### Elastic constant C11, bulk modulus and volume per atom of crystals that contain caesium

Here we look at 10 crystals that contain caesium. For each one, PBEsol calculations in GPAW gave the elastic constant C11, bulk modulus and volume per atom shown in the table.

| crystal | structure | C11 (GPa) | bulk modulus (GPa) | volume per atom (Å³) |
|---|---|---|---|---|
| Cs5Br4Cl | I4/m | 27.2 | 13.0 | 45.495 |
| CsCdI3 | cubic perovskite | 41.6 | 23.0 | 40.903 |
| CsCdBr3 | cubic perovskite | 54.4 | 29.8 | 32.868 |
| CsKZnSe2 | P-4m2 | 30.7 | 28.0 | 31.123 |
| CsCdCl3 | cubic perovskite | 65.4 | 36.4 | 28.054 |
| CsScCl3 | cubic perovskite | 84.5 | 40.6 | 25.871 |
| Cs2CuBiF6 | P4/mmm | 108.2 | 30.7 | 19.868 |
| Cs2CuSbF6 | P4/mmm | 95.0 | 28.2 | 19.341 |
| CsCdF3 | cubic perovskite | 113.3 | 64.1 | 17.711 |
| CsNbO3 | cubic perovskite | 353.4 | 181.1 | 13.737 |

- Compare the elastic constant C11 and bulk modulus columns: a higher elastic constant C11 tends to go with a higher bulk modulus.
- Not every pair follows this. For Cs2CuBiF6 and CsScCl3 the elastic constant C11 is 108.2 GPa and 84.5 GPa, and the bulk modulus is 30.7 GPa and 40.6 GPa, so Cs2CuBiF6 has the higher elastic constant C11 but the lower bulk modulus.
- Start with the extremes: the bulk modulus is highest for CsNbO3, at 181.1 GPa, and lowest for Cs5Br4Cl, at 13.0 GPa.
- A series in which one element moves down its group shows the bulk modulus decreasing at every step: CsCdF3 64.1 GPa, CsCdCl3 36.4 GPa, CsCdBr3 29.8 GPa, CsCdI3 23.0 GPa.